The table below lists the ionisation energy, electron affinity and band gap of 13 films that contain gallium, all calculated with PBE in SIESTA 5.4.2. The crystal structures were relaxed beforehand with PBEsol, a different method from the one used for these values.

\begin{tabular}{lrrrrr}
\hline
crystal & crystal structure & film & ionisation energy (eV) & electron affinity (eV) & band gap (eV) \\
\hline
Mg4GaBi(11-20) & R-3m & 4.7 Å & 3.34 & 3.04 & 0.30 \\
GaIn2P3(100) & I-4m2 & 6.1 Å & 5.08 & 4.67 & 0.41 \\
AlGaAsN(11-20) & P3m1 & 5.3 Å & 4.96 & 4.37 & 0.58 \\
Al4GaSb4P(11-20) & R3m & 8.5 Å & 4.75 & 3.98 & 0.77 \\
GaIn4Sb3As2(11-20) & R3m & 8.9 Å & 4.58 & 3.65 & 0.93 \\
GaInS3(11-20) & R3c & 9.5 Å & 6.33 & 5.27 & 1.06 \\
GaInBi2(11-20) & P3m1 & 4.6 Å & 4.38 & 3.21 & 1.16 \\
Ga2SbAs(11-20) & R3m & 4.2 Å & 4.87 & 3.53 & 1.34 \\
Al2Ga2GeO8(001) & C2/m & 15.2 Å & 6.65 & 5.23 & 1.42 \\
AlGaIn2As4(010) & Cm & 4.2 Å & 5.13 & 3.41 & 1.71 \\
GaInO3(100) & – & 13 Å, In at the surface & 6.63 & 4.83 & 1.80 \\
AlGaO3(11-20) & R-3 & 4.9 Å & 6.73 & 4.62 & 2.11 \\
SrLaGaO4(100) & I4mm & 9.6 Å & 4.22 & 1.56 & 2.66 \\
\hline
\end{tabular}

If you compare two crystals from the table, the one with the higher ionisation energy usually also has the larger electron affinity. The tendency does not hold for AlGaIn2As4(010) and Al4GaSb4P(11-20). The ionisation energy of AlGaIn2As4(010) is higher, 5.13 eV compared with 4.75 eV, but its electron affinity, 3.41 eV, is smaller than that of Al4GaSb4P(11-20), 3.98 eV. In the electron affinity column the two ends are GaInS3(11-20) and SrLaGaO4(100): GaInS3(11-20) has the largest electron affinity with 5.27 eV, and SrLaGaO4(100) the smallest electron affinity with 1.56 eV.